## Calculated maximum zone-centre phonon frequency without LO shift and formation energy of crystals that contain titanium

Listed below are the maximum zone-centre phonon frequency without LO shift and formation energy of 9 crystals that contain titanium. All values were calculated with MACE-MPA-0 in MACE.

<table>
<tr><th>crystal</th><th>max. phonon at Γ, no LO shift (cm⁻¹)</th><th>formation energy (eV/atom)</th></tr>
<tr><td>ScTiO3 (R3c)</td><td>516</td><td>-3.31</td></tr>
<tr><td>Ca2ZrTiO6 (Pmm2)</td><td>731</td><td>-3.27</td></tr>
<tr><td>YTiTa2O8 (C2)</td><td>726</td><td>-3.14</td></tr>
<tr><td>TiIr2RuO8 (Pmmm)</td><td>674</td><td>-1.49</td></tr>
<tr><td>BaTiSe3 (cubic perovskite)</td><td>130</td><td>-1.42</td></tr>
<tr><td>HfTiC (R3m)</td><td>466</td><td>-0.66</td></tr>
<tr><td>RbTiCuN2 (P-4m2)</td><td>472</td><td>-0.53</td></tr>
<tr><td>ZrTi6TaSi8 (Pmm2)</td><td>372</td><td>-0.50</td></tr>
<tr><td>TiTaCu2Ag (I4mm)</td><td>213</td><td>0.08</td></tr>
</table>

The formation energy ranges from -3.31 eV/atom for ScTiO3 to 0.08 eV/atom for TiTaCu2Ag. Where the maximum zone-centre phonon frequency without LO shift is higher, the formation energy is mostly lower.

YTiTa2O8 runs against this tendency: its maximum zone-centre phonon frequency without LO shift is higher than that of ScTiO3 (726 cm⁻¹ vs. 516 cm⁻¹), but its formation energy is higher (-3.14 eV/atom vs. -3.31 eV/atom). For the 4 crystals that contain oxygen, the mean formation energy is -2.80 eV/atom, compared with -0.61 eV/atom for the rest.